### Crystals that contain chromium: density of states near the Fermi level, formation energy, mean nearest-neighbour distance and density

Here are 11 crystals that contain chromium, each with its density of states near the Fermi level, formation energy, mean nearest-neighbour distance and density. The numbers come from calculations with PBEsol, run in VASP 6.6.1.

```
crystal    structure  DOS within 0.2 eV of the Fermi level (states/eV per atom)  formation energy (eV/atom)  mean nearest-neighbour distance (Å)  density (g/cm³)
ZrCrN2          R-3m                                                       0.21                     -1.2486                               2.1315             7.08
TaCr2CN2        P3m1                                                       0.35                     -0.5954                               2.0568            10.03
CrWN          P4/nmm                                                       0.52                     -0.2838                               2.0486            13.25
TaCrC2          R-3m                                                       0.55                     -0.2450                               2.1155            10.92
Cr4AlGaB4       Cmmm                                                       0.56                     -0.4416                               2.0081             6.24
CrH2        fluorite                                                       0.64                     -0.0299                               1.7512             5.42
Cr6CdGe         Pm-3                                                       0.69                      0.1971                               2.2232             8.31
CrFeCo2N4         Cm                                                       0.70                     -0.2901                               1.7875             6.25
Cr2C       CdI2 type                                                       0.72                     -0.1158                               1.9361             6.75
Zn2CrFe       P4/mmm                                                       0.79                      0.2432                               2.5400             7.76
Nb8Cr         I4/mmm                                                       1.36                      0.0359                               2.7464             8.74
```

Zn2CrFe has the highest formation energy in the table. The lowest belongs to ZrCrN2. The formation energy and the density of states near the Fermi level mostly move together. A higher formation energy usually comes with a higher density of states near the Fermi level. CrWN and Cr4AlGaB4 go against this tendency. CrWN has the higher formation energy, -0.2838 eV/atom against -0.4416 eV/atom. Yet its density of states near the Fermi level is lower, 0.52 states/eV per atom against 0.56 states/eV per atom. Split the table in two. The 4 crystals that contain nitrogen average -0.6045 eV/atom in formation energy, and the remaining ones average -0.0509 eV/atom.